Each row gives one of 6 crystals of four elements. The columns hold the Debye temperature, bulk modulus and band gap, as calculated with PBEsol in VASP 6.6.1.

| crystal | structure | elastic Debye temperature (K) | bulk modulus (GPa) | band gap (eV) |
|---|---|---|---|---|
| CdSn2Te2Se | P3m1 | 193.6 | 53 | 0.00 |
| In3SbPN | P3m1 | 224.7 | 62 | 0.00 |
| Ga3InSbAs3 | Cm | 277.1 | 60 | 0.00 |
| Al4SbAs2P | P3m1 | 364.2 | 69 | 0.46 |
| Al4GaAs3N2 | I-4m2 | 450.4 | 103 | 0.93 |
| Sc2TaNbO8 | Immm | 589.1 | 201 | 2.24 |

The 3 crystals that contain antimony have a mean band gap of 0.15 eV. The others have a mean of 1.06 eV. In this table, the bulk modulus tends to be higher where the band gap is larger.